# Worked example: density, volume per atom and formation energy of crystals that contain aluminium

Here we look at 12 crystals that contain aluminium. Their density, volume per atom and formation energy were calculated with PET-OMAD-S, using UPET, and are collected in the table.

| crystal | structure | density (g/cm³) | volume per atom (Å³) | formation energy (eV/atom) |
|---|---|---|---|---|
| AlIn4Sb4P | P4mm | 6.498 | 25.66 | 0.104 |
| InAlSb2 | P3m1 | 5.044 | 31.71 | -0.080 |
| AlGa2Sb3 | P6_3mc | 5.126 | 28.71 | -0.118 |
| Al2In2SbAs3 | Fmm2 | 4.867 | 26.87 | -0.238 |
| Al4Sb2AsP | R3m | 3.770 | 25.18 | -0.254 |
| AlInAs2 | Cm | 4.767 | 25.40 | -0.299 |
| Al2AsP | R3m | 3.068 | 21.63 | -0.493 |
| La2AlPtSn2 | Imm2 | 7.878 | 25.90 | -0.810 |
| Y2AlInN4 | P2/m | 6.319 | 12.34 | -1.106 |
| Sc4AlInN6 | C2 | 5.128 | 10.95 | -1.527 |
| Sc8AlBN10 | R-3m | 4.347 | 10.27 | -1.644 |
| YSc2AlN4 | Cccm | 4.767 | 11.40 | -1.667 |

- The volume per atom ranges from 10.27 Å³ for Sc8AlBN10 up to 31.71 Å³ for InAlSb2.
- As a rule, the formation energy and the volume per atom rise together here, although the rule need not hold for every pair.
- Check Al4Sb2AsP and La2AlPtSn2 for yourself. Al4Sb2AsP has the higher formation energy (-0.254 eV/atom, against -0.810 eV/atom for La2AlPtSn2), yet its volume per atom (25.18 Å³) is smaller than that of La2AlPtSn2 (25.90 Å³).
- Of the crystals in the table, 4 contain nitrogen. Their mean volume per atom is 11.24 Å³, compared with 26.38 Å³ for all the others.